The 9 crystals of space group Pmn2_1 in the following table were each treated with SevenNet-0 in SevenNet 0.13.0, and the table shows the calculated formation energy and volume per atom.

| crystal | formation energy (eV/atom) | volume per atom (Å³) |
|---|---|---|
| Cu2HgSnS4 | -0.30 | 21.94 |
| CsK3P2O6F2 | -2.43 | 18.74 |
| PtRuSiGe | -0.57 | 15.19 |
| PdRuSiGe | -0.52 | 15.04 |
| NiRuSiGe | -0.47 | 13.81 |
| CoNiGe2 | -0.29 | 13.35 |
| ScMnNi2P2 | -0.90 | 12.77 |
| MgZn3O4 | -1.77 | 12.36 |
| Co4SiGe | -0.32 | 11.22 |

The formation energy ranges from -2.43 eV/atom for CsK3P2O6F2 to -0.29 eV/atom for CoNiGe2. Knowing the formation energy of a crystal in this table tells us little about its volume per atom. Of the crystals in the table, 5 contain germanium. Their mean formation energy is -0.43 eV/atom, whereas that of the rest is -1.35 eV/atom.